This table covers 15 crystals of space group C2/c that contain nitrogen. Its columns hold the density, volume per atom, band gap and lattice parameter c, which we obtain from PBE calculations in VASP 6.6.1.

```
crystal   density (g/cm³)  volume per atom (Å³)  band gap (eV)  c (Å)
Mg3Al2N4              3.1                11.053           2.68   5.48
Ca3Sc2N4              3.1                15.898           2.27   6.17
ScAlInN3              5.7                11.103           2.00   5.49
Mg3Sc2N4              3.2                12.774           1.80   6.41
Mg3Ga2N4              4.2                11.715           1.39   5.64
Y3InN4                6.3                14.359           1.24   5.96
Sc2GaN3               5.1                11.036           0.98   5.45
Ca3In2N4              4.6                16.110           0.84   6.01
YScAlN3               4.8                11.772           0.59   5.62
Sc2AlN3               4.1                10.616           0.56   5.36
Mg3In2N4              4.8                13.840           0.18   5.96
HfTiVN3               8.7                10.168           0.00   5.29
Zr2NbN3               7.5                11.685           0.00   5.53
ZrTaNbN3             10.0                11.252           0.00   5.45
HfNb3N4               9.7                10.939           0.00   6.31
```

Where the band gap is larger, the density tends to be lower. The tendency fails for ScAlInN3 against Sc2AlN3: the band gap of ScAlInN3 is larger (2.00 eV versus 0.56 eV), and still its density is higher (5.7 g/cm³ versus 4.1 g/cm³). The mean density comes to 9.1 g/cm³ for the 3 crystals that contain niobium, against 4.8 g/cm³ for the rest.